# Computed band gap, volume per atom and density of selected crystals of space group Fm-3m

The band gap, volume per atom and density of 9 crystals of space group Fm-3m were obtained from r2SCAN calculations performed with the unnamed plane-wave code and are collected in the table.

| crystal | band gap (eV) | volume per atom (Å³) | density (g/cm³) |
|---|---|---|---|
| Mg2OsH6 | 3.82 | 8.2 | 5.54 |
| BiN3 | 0.00 | 11.2 | 9.34 |
| Be2Si | 0.00 | 12.3 | 2.08 |
| HfTl2F6 | 5.28 | 18.5 | 6.98 |
| Rb2KAsF6 | 4.98 | 18.7 | 3.54 |
| BaBe3 | 0.00 | 19.0 | 3.59 |
| KRb2TlF6 | 4.49 | 20.0 | 4.39 |
| Rb3AsF6 | 4.59 | 20.2 | 3.66 |
| InSb3 | 0.00 | 26.8 | 7.45 |

The density ranges from 2.08 g/cm³ for Be2Si to 9.34 g/cm³ for BiN3. No systematic dependence of the density on the band gap can be discerned from these data.